This page gathers volume per atom and lattice parameter b for 8 crystals of space group Pmmm. None of these numbers are measured. They come from PBE+D4 calculations run in CP2K 2026.2.

\begin{tabular}{lrr}
\hline
crystal & volume per atom (Å³) & b (Å) \\
\hline
CaCuSO & 16.382 & 4.0588 \\
CaCuSeO & 18.443 & 4.0177 \\
CaCuTeO & 22.513 & 4.3631 \\
CaAlCuAs2 & 24.929 & 4.8055 \\
CaLiAlAs2 & 25.887 & 5.0040 \\
CaAlAgAs2 & 26.508 & 4.7755 \\
NaCaAlAs2 & 28.110 & 4.9880 \\
Rb3K3Ag2O2 & 33.232 & 5.5210 \\
\hline
\end{tabular}

Among these crystals, Rb3K3Ag2O2 has the largest lattice parameter b (5.5210 Å) and CaCuSeO the smallest (4.0177 Å). On the whole, a larger volume per atom goes with a larger lattice parameter b in this table. Expect some exceptions. Not every pair follows this. For CaCuSeO the volume per atom is 18.443 Å³ and the lattice parameter b is 4.0177 Å. For CaCuSO they are 16.382 Å³ and 4.0588 Å. So the larger volume per atom here comes with the smaller lattice parameter b. Here the lattice parameter b goes up at some steps and down at others as one element moves down its group: CaCuSO 4.0588 Å, CaCuSeO 4.0177 Å, CaCuTeO 4.3631 Å.

Calculations of this kind do not tell us whether all of these crystals can actually be made. Some of them exist only on paper.